Using PBE in VASP 6.6.1, the density and mean nearest-neighbour distance were calculated for 14 crystals of three elements, and these values make up the table below. It should be said that the mean atomic mass does not come from the calculations but simply from the formula of each crystal. With PBE, the volumes generally come out slightly larger than measured, and the densities correspondingly slightly lower.

| crystal | structure | density (g/cm³) | mean atomic mass (u) | mean nearest-neighbour distance (Å) |
|---|---|---|---|---|
| MgCd5Te6 | C2/m | 6.372 | 113 | 2.92 |
| Cd5Te3Se2 | C2/m | 6.838 | 110 | 2.89 |
| NiPt4Si5 | P3m1 | 10.158 | 98 | 2.40 |
| HgRuP2 | R3m | 7.130 | 91 | 2.31 |
| In5As4P | Cm | 5.189 | 90 | 2.64 |
| NaAgSe | Pnma | 5.294 | 70 | 2.83 |
| Li3MgAg4 | Im-3m | 5.890 | 60 | 2.79 |
| TiSnS4 | P-4m2 | 3.908 | 49 | 2.45 |
| LiTaO3 | Pnma | 7.297 | 47 | 1.95 |
| Al4CoNi | P4/nmm | 4.110 | 38 | 2.45 |
| Ca5ZnO6 | P2/m | 3.712 | 30 | 2.35 |
| Si6GeC5 | Pm | 3.352 | 25 | 1.88 |
| Sc2BC2 | I4/mmm | 3.475 | 25 | 1.78 |
| MgTiB4 | Immm | 3.540 | 19 | 1.98 |

At 2.92 Å, the mean nearest-neighbour distance of MgCd5Te6 is the largest in the table, whereas Sc2BC2 has the smallest mean nearest-neighbour distance, with 1.78 Å. The mean atomic mass and the mean nearest-neighbour distance appear to be linked, since a higher mean atomic mass generally comes with a larger mean nearest-neighbour distance in this set.

Not all crystals fit this pattern, as the case of NiPt4Si5 and Li3MgAg4 shows: the mean atomic mass of NiPt4Si5 is higher (98 u against 60 u), while its mean nearest-neighbour distance is smaller (2.40 Å against 2.79 Å). Another case that goes against the trend involves HgRuP2 and TiSnS4, where the mean atomic mass of HgRuP2 (91 u) is higher than that of TiSnS4 (49 u), while the mean nearest-neighbour distance of HgRuP2, at 2.31 Å, is smaller than that of TiSnS4, at 2.45 Å.